**Calculated maximum zone-centre phonon frequency without LO shift and formation energy of crystals of space group P-3m1**

The table lists maximum zone-centre phonon frequency without LO shift and formation energy for 18 crystals of space group P-3m1. All values were calculated with SevenNet-l3i5 in SevenNet 0.13.0.

```
crystal     max. phonon at Γ, no LO shift (cm⁻¹)  formation energy (eV/atom)
GaIn2Sb3                                   102.0                       0.011
La2ScIn9                                   124.2                      -0.443
LaAl2Ga2                                   239.8                      -0.376
CdSn2S3                                    246.3                      -0.434
Ir2Si3                                     325.1                      -0.492
TiAl                                       346.6                      -0.216
Ba2ZrVS6                                   366.6                      -1.574
Co2IrSi6                                   398.1                      -0.495
Zr2MoN3                                    449.1                      -1.142
SrMg2F6                                    483.6                      -3.540
HfTi2CN2                                   524.7                      -1.502
HfW2C3                                     610.6                      -0.273
Hf2TiC3                                    638.1                      -0.943
HfV2C3                                     683.0                      -0.607
Sr3Nb2SnO9                                 717.2                      -2.532
Ba3HfSn2O9                                 750.9                      -2.599
MgCu2SiO4                                  762.1                      -1.388
Ca3ZrTi2O9                                 890.4                      -3.077
```

Crystals with a higher maximum zone-centre phonon frequency without LO shift mostly have a lower formation energy. Compare MgCu2SiO4 and SrMg2F6. For MgCu2SiO4, the maximum zone-centre phonon frequency without LO shift is 762.1 cm⁻¹, for SrMg2F6 it is 483.6 cm⁻¹. So the maximum zone-centre phonon frequency without LO shift of MgCu2SiO4 is higher. But the formation energy of MgCu2SiO4, -1.388 eV/atom, is higher than that of SrMg2F6, -3.540 eV/atom. HfW2C3 and Ba2ZrVS6 form a further exception. HfW2C3 has the higher maximum zone-centre phonon frequency without LO shift (610.6 cm⁻¹, with 366.6 cm⁻¹ for Ba2ZrVS6). Its formation energy is nevertheless higher (-0.273 eV/atom, with -1.574 eV/atom for Ba2ZrVS6). 4 crystals contain oxygen. Their mean maximum zone-centre phonon frequency without LO shift is 780.1 cm⁻¹. For the others it is 395.6 cm⁻¹. The maximum zone-centre phonon frequency without LO shift is highest for Ca3ZrTi2O9 (890.4 cm⁻¹) and lowest for GaIn2Sb3 (102.0 cm⁻¹).